Crystals of space group C2/m: calculated density, transverse speed of sound and bulk modulus

The table below lists the density, transverse speed of sound and bulk modulus of 15 crystals of space group C2/m, all of which were calculated with EAM in LAMMPS.

| crystal | density (g/cm³) | transverse speed of sound (km/s) | bulk modulus (GPa) |
|---|---|---|---|
| Al5Ag | 4.04 | 2.6 | 90.8 |
| Al4Ni3 | 4.85 | 2.9 | 134.6 |
| Fe5CoNi4 | 8.38 | 2.4 | 139.2 |
| Ni2Mo3 | 9.41 | 2.8 | 157.4 |
| CoNi2Pd | 9.68 | 2.4 | 158.7 |
| AgAu3Pd2 | 15.65 | 1.5 | 166.8 |
| Fe7Co | 8.02 | 3.1 | 175.0 |
| Fe3Co2Pd5 | 10.23 | 2.4 | 183.8 |
| Ta4Co7Cu | 12.71 | 2.3 | 187.2 |
| Ni2PdPt | 13.55 | 2.1 | 197.3 |
| AgAuPt2 | 18.52 | 1.6 | 206.6 |
| Ti2W5 | 14.77 | 2.8 | 228.3 |
| Ag2Pt3 | 17.57 | 1.9 | 230.2 |
| FeCo6Pt7 | 16.36 | 2.0 | 232.8 |
| TaMo7 | 11.16 | 3.2 | 258.3 |

On the whole, the bulk modulus is higher where the density is higher, even if not every pair of crystals follows this pattern. Not all crystals follow the trend, as AgAu3Pd2 and TaMo7 show. The density is higher for AgAu3Pd2 (15.65 g/cm³ versus 11.16 g/cm³), but the bulk modulus of AgAu3Pd2, 166.8 GPa, is lower than that of TaMo7, 258.3 GPa.